Crystals of space group Ima2: effective electron mass, band gap and effective hole mass

The table below lists effective electron mass, band gap and effective hole mass for 7 crystals of space group Ima2. All values were calculated at the PBEsol level with VASP 6.6.1.

```
crystal,electron mass (mₑ),band gap (eV),hole mass (mₑ)
CO2,1.062,7.01,2.9
TlHClF,0.388,2.70,1.0
HfSnN2,0.417,1.51,0.7
ZnCd3SeS3,0.106,0.90,0.3
Al3InSbAs3,0.083,0.57,0.2
Al3GaSbAs3,0.135,0.47,0.2
InTlTeSe,0.405,0.32,0.3
```

Of the crystals listed, CO2 has the largest effective electron mass, at 1.062 mₑ, and Al3InSbAs3 the smallest, at 0.083 mₑ. There is a tendency for the effective electron mass to be larger in crystals whose effective hole mass is larger, with some exceptions. TlHClF and HfSnN2 do not follow this tendency. TlHClF has the larger effective hole mass (1.0 mₑ against 0.7 mₑ), but its effective electron mass (0.388 mₑ) is smaller than that of HfSnN2 (0.417 mₑ).